For 17 crystals that contain bismuth, we calculated the maximum zone-centre phonon frequency without LO shift, elastic constant C11 and mean nearest-neighbour distance with MACE-MPA-0, using MACE, and gathered the results in the table.

| crystal | structure | max. phonon at Γ, no LO shift (cm⁻¹) | C11 (GPa) | mean nearest-neighbour distance (Å) |
|---|---|---|---|---|
| NaLuBiI | P4/mmm | 164 | 66.8 | 3.11 |
| SrMgCuBi2 | P3m1 | 239 | 51.5 | 2.94 |
| Cu2SnBi | P-6m2 | 185 | 89.5 | 2.66 |
| Al8Bi3Sb3P2 | P3m1 | 390 | 79.8 | 2.61 |
| Ga2BiAs | P3m1 | 215 | 63.0 | 2.57 |
| CuGeBiSe | R3m | 224 | 74.0 | 2.53 |
| Zn3BiAs2P | P-6m2 | 291 | 68.0 | 2.52 |
| Al6GaBiAs6 | R3m | 360 | 118.2 | 2.49 |
| YScBi2O6 | R3 | 546 | 212.1 | 2.21 |
| ScInBi2O6 | R-3 | 597 | 200.7 | 2.20 |
| Sc2BiBrO4 | P4/mmm | 475 | 151.6 | 2.19 |
| TaPb2BiO6 | R-3 | 695 | 148.0 | 2.17 |
| NiPbBi2O6 | R3 | 566 | 180.8 | 2.17 |
| GaInBi2O6 | P-6m2 | 594 | 174.7 | 2.11 |
| ScFeBi2O6 | R3 | 601 | 199.4 | 2.09 |
| LaAlBi2O6 | R3 | 599 | 121.3 | 2.08 |
| ZnSiBi2O6 | R3 | 681 | 195.7 | 1.96 |

No crystal in the table exceeds the elastic constant C11 of YScBi2O6, at 212.1 GPa, and none falls below that of SrMgCuBi2, at 51.5 GPa. Here elastic constant C11 and maximum zone-centre phonon frequency without LO shift go hand in hand. Where the elastic constant C11 is higher, the maximum zone-centre phonon frequency without LO shift is usually higher too.

YScBi2O6 and TaPb2BiO6 go against this trend. YScBi2O6 has the higher elastic constant C11 (212.1 GPa against 148.0 GPa), yet its maximum zone-centre phonon frequency without LO shift is lower, at 546 cm⁻¹ against 695 cm⁻¹. On average, the elastic constant C11 is 176.0 GPa for the 9 crystals that contain oxygen and 76.3 GPa for the others.

One caution applies here. Whether every one of these crystals can be made is not something such calculations reveal, and some are known only on paper.